**On the elastic constant C33, maximum zone-centre phonon frequency without LO shift and minimum optical phonon frequency of crystals that contain copper**

For 8 crystals that contain copper, the elastic constant C33, maximum zone-centre phonon frequency without LO shift and minimum optical phonon frequency were calculated with MACE-MPA-0 using MACE, and the results are given in the following table.

| crystal | C33 (GPa) | max. phonon at Γ, no LO shift (cm⁻¹) | min. optical phonon at Γ (cm⁻¹) |
|---|---|---|---|
| ScGa3Cu4O8 (P-3m1) | 366.4 | 679 | 27.66 |
| LaInCu2Te2O2 (P4mm) | 68.6 | 406 | 22.75 |
| Ta2CuHgO6 (R32) | 238.8 | 811 | 59.90 |
| Mn3Al5CdCu3 (P4mm) | 99.4 | 301 | 56.74 |
| La2GaCu (P4/mmm) | 63.9 | 119 | 58.77 |
| Cu2Ag3PdSn2 (R3m) | 139.2 | 155 | 27.52 |
| Zn2CuO3 (P3m1) | 188.7 | 461 | 59.70 |
| GaCuO2 (P4/mmm) | 292.0 | 475 | -213.34 |

A higher maximum zone-centre phonon frequency without LO shift was usually found in the crystals whose elastic constant C33 was higher. Compared with LaInCu2Te2O2, Cu2Ag3PdSn2 had a higher elastic constant C33, 139.2 GPa against 68.6 GPa, and yet a lower maximum zone-centre phonon frequency without LO shift, 155 cm⁻¹ against 406 cm⁻¹, contrary to the tendency. No crystal in the table exceeded ScGa3Cu4O8 in elastic constant C33 (366.4 GPa), and none fell below La2GaCu (63.9 GPa). A mean elastic constant C33 of 230.9 GPa was found for the 5 crystals that contain oxygen, against 100.8 GPa for the rest. Negative entries in the phonon table marked imaginary frequencies. Where one appeared, the structure was not stable in the form that had been computed. Not all of these crystals were necessarily accessible in practice. The calculations did not address this, and some structures were purely hypothetical.